For 7 crystals of space group P2/m that contain molybdenum, we calculated the lattice parameter c and longitudinal speed of sound with PBEsol, using VASP 6.6.1, and collect the results here.

```
crystal,c (Å),longitudinal speed of sound (km/s)
HfTiMo2,5.3604,4.86
TiTaMo2,5.2712,5.21
TaNbMo2,5.3044,5.40
TaWMo2,5.2611,5.50
WMo3,5.2018,6.09
TiMo3,5.1457,6.24
NbMo3,5.2401,6.36
```

On the whole, entries whose longitudinal speed of sound is higher show a smaller lattice parameter c. Compare TaNbMo2 and TiTaMo2: TaNbMo2 has the higher longitudinal speed of sound, 5.40 km/s against 5.21 km/s, yet its lattice parameter c of 5.3044 Å is larger than the 5.2712 Å found for TiTaMo2. Mean longitudinal speed of sound: 5.37 km/s for the 3 crystals that contain tantalum, 5.89 km/s for the others.